We ran PBE+D2 calculations in Quantum ESPRESSO 7.5 for 6 crystals with the wurtzite structure. The table shows the resulting band gaps. Structure relaxation was a separate step. It used another method, PBEsol. Note the difference: the mean atomic mass is not computed. It is fixed by the formula.

| crystal | mean atomic mass (u) | band gap (eV) |
|---|---|---|
| AlSb | 74 | 1.01 |
| AlP | 29 | 1.94 |
| AlN | 20 | 4.16 |
| AlAs | 51 | 1.71 |
| CdTe | 120 | 0.82 |
| SiGe | 50 | 0.44 |

- Of all crystals in the table, AlN has the largest band gap (4.16 eV). SiGe has the smallest band gap (0.44 eV).
- As a rule, a larger band gap comes with a lower mean atomic mass. There may be exceptions.
- Take AlSb and SiGe. The band gap of AlSb is larger (1.01 eV vs. 0.44 eV), but its mean atomic mass is higher (74 u vs. 50 u). This goes against the trend.